Listed below are 10 crystals of the NiAs type with their lattice parameter c, volume per atom and formation energy. These are calculated values, obtained with MACE-MPA-0 in MACE 0.3.16.

```
crystal	c (Å)	volume per atom (Å³)	formation energy (eV/atom)
PtBi	5.5877	23.63	-0.30
CrSb	6.1093	21.23	0.09
NiTe	5.3475	18.74	-0.20
VSe	5.8481	17.92	-0.49
ZrS	6.9759	17.72	-1.58
IrAs	5.4327	16.67	-0.13
ZnS	5.9576	16.64	-0.50
CrAs	5.8404	16.49	-0.18
FeGe	7.0161	13.23	0.00
CrP	5.8275	12.43	-0.48
```

There is no evident connection between the lattice parameter c and the formation energy among these crystals. The formation energy increases steadily down the group in the series CrP -0.48 eV/atom, CrAs -0.18 eV/atom, CrSb 0.09 eV/atom. The formation energy ranges from -1.58 eV/atom for ZrS to 0.09 eV/atom for CrSb.